# Electron affinity, ionisation energy and band gap of films that contain aluminium

We have now calculated the electron affinity, ionisation energy and band gap for 7 films that contain aluminium, using HSEsol in VASP 6.6.1, and the results are collected in the table. All geometries come from an earlier relaxation with HSE06.

```json
[
  {"crystal": "CaAl2O4(010)", "crystal structure": "P2_1/m", "film": "5.7 Å", "electron affinity (eV)": 1.204, "ionisation energy (eV)": 6.432, "band gap (eV)": 5.2},
  {"crystal": "NbAlO4(010)", "crystal structure": "P2_12_12", "film": "9.9 Å", "electron affinity (eV)": 3.788, "ionisation energy (eV)": 7.693, "band gap (eV)": 3.9},
  {"crystal": "ZnAlNO(100)", "crystal structure": "Pca2_1", "film": "8.2 Å", "electron affinity (eV)": 3.262, "ionisation energy (eV)": 6.304, "band gap (eV)": 3.0},
  {"crystal": "InAlN2(010)", "crystal structure": "Pna2_1", "film": "16.6 Å", "electron affinity (eV)": 3.797, "ionisation energy (eV)": 6.304, "band gap (eV)": 2.5},
  {"crystal": "Al2CuAgTe4(100)", "crystal structure": "I-42m", "film": "15.2 Å", "electron affinity (eV)": 4.404, "ionisation energy (eV)": 5.652, "band gap (eV)": 1.2},
  {"crystal": "Al4GaAsP4(010)", "crystal structure": "Cm", "film": "5.8 Å", "electron affinity (eV)": 4.982, "ionisation energy (eV)": 6.023, "band gap (eV)": 1.0},
  {"crystal": "Al4Sb2AsP(010)", "crystal structure": "Cm", "film": "6.2 Å", "electron affinity (eV)": 4.938, "ionisation energy (eV)": 5.660, "band gap (eV)": 0.7}
]
```

Of the crystals in the table, Al4GaAsP4(010) has the largest electron affinity, at 4.982 eV, and CaAl2O4(010) the smallest, at 1.204 eV. As a rough rule here, the larger the band gap, the smaller the electron affinity. Compare NbAlO4(010) with ZnAlNO(100). The band gap is larger for NbAlO4(010) (3.9 eV against 3.0 eV), but the electron affinity of NbAlO4(010) is larger (3.788 eV against 3.262 eV). For the 3 crystals that contain oxygen, the electron affinity comes to 2.751 eV on average, against 4.530 eV for the remaining ones.